Using Quantum ESPRESSO with PBEsol, the volume per atom, density and formation energy were calculated for 14 crystals that contain antimony. The table below shows what came out. The mean atomic mass is not a result of the calculations. It follows directly from the chemical formula.

```
crystal,volume per atom (Å³),density (g/cm³),mean atomic mass (u),formation energy (eV/atom)
Al2GaInSb4 (Cm),30.180,5.0,91,-0.103
Al4InSb5 (R3m),30.131,4.6,83,-0.105
GaIn3Sb2As2 (P3m1),29.913,5.6,101,-0.092
Ga2In3Sb3As2 (Imm2),29.529,5.6,100,-0.121
In6SbAs2P3 (P3m1),27.813,5.2,88,-0.146
In5SbP4 (I-4m2),27.002,5.0,82,-0.153
Al7Sb3As4 (R3m),25.468,4.0,61,-0.264
InBSb2 (P3m1),25.287,6.1,92,0.450
Al3SbP2 (Imm2),22.964,3.2,44,-0.389
Zr6AlSb (C2/m),21.095,6.8,87,-0.341
GaBSbP (R3m),17.828,5.4,58,0.018
TaSb3O8F4 (Fmmm),14.804,5.3,47,-1.773
Li2NbSbO6 (P4/mmm),11.994,4.5,32,-1.977
Li3SbO4 (P-43n),10.966,3.9,26,-1.721
```

In this table, a higher mean atomic mass mostly comes with a larger volume per atom. We should read this as a tendency, since not every pair of crystals follows it. InBSb2 does not follow this pattern. Its mean atomic mass of 92 u is higher than the 83 u of Al4InSb5, yet its volume per atom, 25.287 Å³, is smaller than that of Al4InSb5 (30.131 Å³). Likewise, Zr6AlSb and Al7Sb3As4 do not fit the tendency. The mean atomic mass of Zr6AlSb (87 u) is higher than that of Al7Sb3As4 (61 u), while the volume per atom of Zr6AlSb (21.095 Å³) is smaller than the volume per atom of Al7Sb3As4 (25.468 Å³). On average, the volume per atom is 12.588 Å³ for the 3 crystals that contain oxygen and 26.110 Å³ for all the others. Of all the crystals in the table, Al2GaInSb4 has the largest volume per atom, at 30.180 Å³, and Li3SbO4 has the smallest volume per atom, at 10.966 Å³. One point to remember is that some of these crystals exist only on paper. Calculations of this kind do not show whether they can all be made.